Crystals of space group P3m1 compared by volume per atom and Poisson's ratio

This entry covers 11 crystals of space group P3m1. Their volume per atom and Poisson's ratio were calculated with MACE-MPA-0+D3(BJ), using MACE. The mean atomic mass is given for reference. It follows from the formula alone.

| crystal | volume per atom (Å³) | Poisson's ratio | mean atomic mass (u) |
|---|---|---|---|
| Si7SnC8 | 11.0 | 0.23 | 25.7 |
| TiPtS4 | 19.1 | 0.28 | 61.9 |
| PtSnS4 | 20.6 | 0.32 | 73.7 |
| TiSnSeS3 | 21.6 | 0.24 | 57.0 |
| Ga8Se5S3 | 23.7 | 0.26 | 65.6 |
| AlGaInAs3 | 24.6 | 0.32 | 72.7 |
| Hf4TeSe6S | 24.7 | 0.16 | 112.3 |
| Ga3In5S8 | 25.1 | 0.22 | 65.0 |
| Cd4Hg2SeS5 | 26.2 | 0.40 | 90.8 |
| Ga3In5Se8 | 28.1 | 0.28 | 88.4 |
| Ga3In5Te8 | 32.8 | 0.24 | 112.8 |

These data show no clear trend of Poisson's ratio with mean atomic mass. In the series Ga3In5S8 0.22, Ga3In5Se8 0.28, Ga3In5Te8 0.24, one element moves down its group of the periodic table. The Poisson's ratio does not change in one direction throughout.

Whether each of these crystals can be made is not shown by the calculations. Some are known only in theory.